Logged here are 10 crystals of 5 elements with their effective electron mass, volume per atom and formation energy, computed at the PBE level using VASP. The column of mean atomic mass comes from the chemical formula, not from the calculations.

```
crystal                 electron mass (mₑ)  mean atomic mass (u)  volume per atom (Å³)  formation energy (eV/atom)
YScAl8In2N12 (Cm)                    0.293                 31.14                 12.18                      -1.168
Al2GaIn3Cu6O12 (P-31m)               0.494                 43.39                 12.43                      -1.399
LiLaZrTiO6 (P2/m)                    0.753                 38.09                 12.66                      -3.067
TiSi2GeN4O2 (P1)                     1.997                 26.47                 13.82                      -1.383
BaSrHfTiO6 (Amm2)                    2.551                 54.73                 13.84                      -3.248
La4Lu2ScAlO12 (Cm)                   2.586                 58.48                 14.41                      -3.390
BaSrZrSnO6 (Pmmm)                    0.399                 53.09                 14.57                      -2.747
Ba2SrZrSn2O9 (P3m1)                  0.316                 55.66                 14.60                      -2.563
Al3GaIn4As2P6 (Pm)                   0.074                 59.10                 24.24                      -0.352
Cs2AgAuI3Cl3 (Fmm2)                  0.564                105.77                 39.51                      -0.972
```

Of the crystals listed, Cs2AgAuI3Cl3 has the largest volume per atom, at 39.51 Å³, whilst YScAl8In2N12 has the smallest, at 12.18 Å³. Volume per atom and mean atomic mass broadly go together here: a larger volume per atom usually comes with a higher mean atomic mass. Compare TiSi2GeN4O2 and Al2GaIn3Cu6O12. Although TiSi2GeN4O2 has the larger volume per atom (13.82 Å³, with 12.43 Å³ for Al2GaIn3Cu6O12), its mean atomic mass is lower, at 26.47 u against 43.39 u.